What you see in the table are the density, volume per atom and formation energy of 10 crystals that contain tantalum, calculated with r2SCAN using VASP 6.6.1. Keep in mind that the mean atomic mass comes from the formula, not from the calculations. Whether all of these crystals can be made is not something these calculations show. Some exist only on paper.

```
crystal           density (g/cm³)  volume per atom (Å³)  mean atomic mass (u)  formation energy (eV/atom)
HfTaN2 (C2)                 14.47                11.116                    97                      −1.516
Ta4WC5 (R-3m)               14.63                10.983                    97                      −0.526
TaMoAs4 (P2/m)               9.09                17.551                    96                      −0.394
HfTa2C3 (P2_1/m)            13.85                11.515                    96                      −0.913
Ta3NbN4 (C2/c)              13.48                10.651                    86                      −1.284
TaWMo2P4 (Amm2)              9.56                14.778                    85                      −0.696
TaNbMoP3 (Amm2)              8.32                15.383                    77                      −0.921
TaNb3PN3 (Pm)                9.13                12.113                    67                      −1.081
TaNb3N4 (C2/c)              10.05                10.654                    64                      −1.337
ZrTi2Ta2N5 (R3m)             9.79                10.497                    62                      −1.568
```

The volume per atom and the formation energy mostly go up together here. Where the volume per atom is larger, the formation energy is usually higher too. TaNbMoP3 and Ta4WC5 go against the trend. TaNbMoP3 has the larger volume per atom of the two (15.383 Å³ versus 10.983 Å³), but its formation energy of −0.921 eV/atom is lower than the −0.526 eV/atom we get for Ta4WC5. For HfTaN2 and Ta4WC5 the volume per atom is almost equal, 11.116 Å³ versus 10.983 Å³. The formation energy is not: −1.516 eV/atom versus −0.526 eV/atom. Of all the crystals here, TaMoAs4 has the largest volume per atom, at 17.551 Å³, and ZrTi2Ta2N5 has the smallest, at 10.497 Å³. For the 3 crystals that contain molybdenum, the volume per atom averages 15.904 Å³, compared with 11.076 Å³ for the remaining ones.